You'll find 8 films with (111) faces listed below together with their work function and mean nearest-neighbour distance, each calculated with PBEsol using Quantum ESPRESSO.

```
crystal      crystal structure                     film  work function (eV)  mean nearest-neighbour distance (Å)
La3Mg(111)          Cu3Au type                    5.8 Å               3.178                               3.3334
ScIn3(111)          Cu3Au type                   12.9 Å               4.120                               3.0720
Zr(111)                    fcc                   10.3 Å               4.359                               3.0455
Nb9Au2(111)                  –  10 Å, Au at the surface               4.669                               2.6800
AgPd(111)                    –   9 Å, Ag at the surface               4.796                               2.7384
Cu(111)                    fcc                    4.1 Å               4.883                               2.5060
TaCo3(111)          Cu3Au type                    6.2 Å               5.079                               2.4870
Ir(111)                    fcc                   19.9 Å               5.603                               2.6892
```

Broadly, the larger the mean nearest-neighbour distance, the smaller the work function, though the rule is not strict. There are exceptions, such as Ir(111) compared with Cu(111). The mean nearest-neighbour distance is larger for Ir(111), at 2.6892 Å rather than 2.5060 Å, and yet the work function is larger, at 5.603 eV rather than 4.883 eV.